## Calculated minimum optical phonon frequency, Young's modulus and maximum zone-centre phonon frequency without LO shift for crystals that contain nitrogen

The table below lists the minimum optical phonon frequency, Young's modulus and maximum zone-centre phonon frequency without LO shift of 10 crystals that contain nitrogen, all calculated with PET-OMAD-S in UPET.

```json
[
  {"crystal": "MgGeC2N4 (C2/m)", "min. optical phonon at Γ (cm⁻¹)": -32.7, "Young's modulus (GPa)": 96.14, "max. phonon at Γ, no LO shift (cm⁻¹)": 2021},
  {"crystal": "SiGe3Sn2N8 (Cm)", "min. optical phonon at Γ (cm⁻¹)": 128.2, "Young's modulus (GPa)": 346.93, "max. phonon at Γ, no LO shift (cm⁻¹)": 862},
  {"crystal": "Al2Ga2PN3 (Pm)", "min. optical phonon at Γ (cm⁻¹)": 114.5, "Young's modulus (GPa)": 165.30, "max. phonon at Γ, no LO shift (cm⁻¹)": 733},
  {"crystal": "AlGa2In2N5 (I-4m2)", "min. optical phonon at Γ (cm⁻¹)": 84.2, "Young's modulus (GPa)": 193.75, "max. phonon at Γ, no LO shift (cm⁻¹)": 697},
  {"crystal": "GaInSbN (Pm)", "min. optical phonon at Γ (cm⁻¹)": 40.8, "Young's modulus (GPa)": 37.47, "max. phonon at Γ, no LO shift (cm⁻¹)": 696},
  {"crystal": "TaNbN2 (P2/m)", "min. optical phonon at Γ (cm⁻¹)": -211.0, "Young's modulus (GPa)": 337.05, "max. phonon at Γ, no LO shift (cm⁻¹)": 631},
  {"crystal": "ZrHf2TiN4 (Cmmm)", "min. optical phonon at Γ (cm⁻¹)": 125.8, "Young's modulus (GPa)": 362.40, "max. phonon at Γ, no LO shift (cm⁻¹)": 587},
  {"crystal": "YHfN2 (R-3m)", "min. optical phonon at Γ (cm⁻¹)": 141.3, "Young's modulus (GPa)": 360.13, "max. phonon at Γ, no LO shift (cm⁻¹)": 558},
  {"crystal": "GaIn2N3 (P-3m1)", "min. optical phonon at Γ (cm⁻¹)": 107.6, "Young's modulus (GPa)": 234.18, "max. phonon at Γ, no LO shift (cm⁻¹)": 540},
  {"crystal": "La3InN (Pm-3m)", "min. optical phonon at Γ (cm⁻¹)": 51.1, "Young's modulus (GPa)": 80.44, "max. phonon at Γ, no LO shift (cm⁻¹)": 185}
]
```

The highest maximum zone-centre phonon frequency without LO shift belongs to MgGeC2N4, at 2021 cm⁻¹. At the other end sits La3InN, whose maximum zone-centre phonon frequency without LO shift of 185 cm⁻¹ is the lowest in the table. Next, look at maximum zone-centre phonon frequency without LO shift against Young's modulus. Here the values do not follow any clear pattern. Two crystals, AlGa2In2N5 and GaInSbN, have nearly equal maximum zone-centre phonon frequency without LO shift (697 cm⁻¹, 696 cm⁻¹). Their Young's modulus, on the other hand, is clearly different: 193.75 GPa compared with 37.47 GPa. Some phonon frequencies in a table like this one can be negative. By convention these stand for imaginary frequencies, which show that the structure is not stable in this form. One caution: a calculation like this cannot show that all of these crystals can be made, and some of them exist only on paper.